### Mean nearest-neighbour distance and density of crystals that contain aluminium

For 13 crystals that contain aluminium, mean nearest-neighbour distance and density were computed using PBE in GPAW, and the results are collected below. Mean atomic masses come from the formulas, not from the calculations.

| crystal | mean nearest-neighbour distance (Å) | density (g/cm³) | mean atomic mass (u) |
|---|---|---|---|
| AlInO3 (R3m) | 1.92 | 5.76 | 37.96 |
| AlCu2Ag (P-6m2) | 2.49 | 6.52 | 65.49 |
| Al5Mo (P6_322) | 2.76 | 4.12 | 38.48 |
| YScAlInO6 (R3) | 2.03 | 5.13 | 37.17 |
| Al3AsP2 (Pmn2_1) | 2.40 | 2.77 | 36.30 |
| Al7Pt (Cmmm) | 2.74 | 5.00 | 47.99 |
| CaAl2Ge2 (P-3m1) | 2.66 | 3.60 | 47.86 |
| Sc4Al2CuIr (R-3m) | 2.86 | 5.58 | 61.19 |
| Al3Au (Fm-3m) | 2.82 | 6.65 | 69.48 |
| Al2AgPd (Heusler) | 2.72 | 7.21 | 67.06 |
| AlInTe2 (R-3m) | 2.98 | 5.69 | 99.25 |
| Al2TeSe (Fmmm) | 2.68 | 4.13 | 65.13 |
| NbAl2Ga (I-4m2) | 2.71 | 5.63 | 54.15 |

At 2.98 Å, the mean nearest-neighbour distance of AlInTe2 is the largest in the set, while AlInO3 sits at the bottom with 1.92 Å. In general, mean nearest-neighbour distance and mean atomic mass go up together here, with a few departures. Compare Al5Mo with AlCu2Ag. The mean nearest-neighbour distance of Al5Mo is 2.76 Å, that of AlCu2Ag 2.49 Å, and yet the mean atomic mass of Al5Mo (38.48 u) is lower than that of AlCu2Ag (65.49 u). Al5Mo and Al2AgPd have nearly the same mean nearest-neighbour distance (2.76 Å and 2.72 Å) but clearly different mean atomic masses: 38.48 u and 67.06 u.